Calculations with r2SCAN in VASP gave the band gap, electron affinity and ionisation energy shown here. The set covers 8 films that contain oxygen. Before these calculations, the geometries were relaxed with PBEsol.

```
crystal        crystal structure                     film  band gap (eV)  electron affinity (eV)  ionisation energy (eV)
Li9CuO5(311)                   –  14 Å, Cu at the surface           2.22                    1.15                   3.373
HfTiO4(100)                 C2/m                   10.0 Å           2.36                    3.90                   6.257
ZrO2(001)                 rutile                    4.8 Å           3.02                    1.85                   4.866
GeO2(101)                 rutile                    9.7 Å           2.33                    5.43                   7.763
LaCO(010)                   C2/m                    5.9 Å           3.12                    1.32                   4.438
GeSnO4(100)              P-42_1m                    4.6 Å           3.09                    5.76                   8.845
LuVO4(110)              I4_1/amd                    9.9 Å           3.02                    5.01                   8.029
Mg2Cd3O5(110)                  –   9 Å, Mg at the surface           1.33                    4.28                   5.612
```

Top of the range in band gap: LaCO(010), 3.12 eV. Bottom: Mg2Cd3O5(110), 1.33 eV. The band gap and the ionisation energy show no clear relation in this table. LaCO(010) and GeSnO4(100) have nearly the same band gap, 3.12 eV and 3.09 eV. Their ionisation energy differs clearly: 4.438 eV against 8.845 eV.